Crystals of space group Pmn2_1 and their Young's modulus and refractive index

This table gives calculated Young's modulus and refractive index for 12 crystals of space group Pmn2_1. All values come from PBEsol calculations that we run in the unnamed plane-wave code.

| crystal | Young's modulus (GPa) | long-wavelength refractive index |
|---|---|---|
| CsRbPb2I6 | 16.44 | 2.250 |
| CsRbPb2Br6 | 18.86 | 2.029 |
| CsRbPb2Cl6 | 20.68 | 1.882 |
| Bi2IBrO2 | 43.60 | 2.734 |
| Ca2Cl3F | 45.67 | 1.783 |
| In2SeS | 48.64 | 3.486 |
| Li2ZnSiS4 | 51.32 | 2.186 |
| ZnAg2SiS4 | 60.65 | 2.610 |
| ScInN2 | 124.35 | 2.641 |
| ZrGeO4 | 272.48 | 2.233 |
| HfGeO4 | 288.17 | 2.192 |
| SiCN2 | 341.65 | 2.385 |

The refractive index ranges from 1.783 for Ca2Cl3F up to 3.486 for In2SeS. In this table, the refractive index and the Young's modulus show no clear relation.